The table below lists the formation energy, transverse speed of sound and shear modulus of 9 crystals that contain titanium. All values were calculated with r2SCAN+D3(BJ) in the unnamed plane-wave code.

| crystal | structure | formation energy (eV/atom) | transverse speed of sound (km/s) | shear modulus (GPa) |
|---|---|---|---|---|
| BaSrHfTiO6 | Pmm2 | -3.57 | 3.826 | 100.10 |
| TiO2 | I4_1/amd | -3.34 | 3.993 | 62.32 |
| Ba2TiSiO6 | Fm-3m | -3.19 | 4.522 | 130.50 |
| Mg2TiSiO6 | R3 | -3.12 | 5.344 | 111.76 |
| ZrHfTiGeO8 | P2 | -3.11 | 3.088 | 55.01 |
| TiCd2SiO6 | Fm-3m | -2.31 | 4.167 | 113.80 |
| TiNbCN | P4/mmm | -1.30 | 5.655 | 214.48 |
| TiNbPC | P4/mmm | -0.69 | 4.856 | 137.54 |
| TiNbAsC | P4/mmm | -0.34 | 4.125 | 114.58 |

Of the crystals in the table, TiNbCN has the highest transverse speed of sound, at 5.655 km/s, and ZrHfTiGeO8 has the lowest, at 3.088 km/s. In most cases, a higher shear modulus goes together with a higher transverse speed of sound. Compare Ba2TiSiO6 and Mg2TiSiO6: the shear modulus is higher for Ba2TiSiO6 (130.50 GPa as opposed to 111.76 GPa), yet the transverse speed of sound of Ba2TiSiO6 is lower, at 4.522 km/s against 5.344 km/s. Two crystals with nearly equal shear modulus are Mg2TiSiO6 (111.76 GPa) and TiCd2SiO6 (113.80 GPa). Their transverse speed of sound still differs clearly: 5.344 km/s for Mg2TiSiO6, 4.167 km/s for TiCd2SiO6.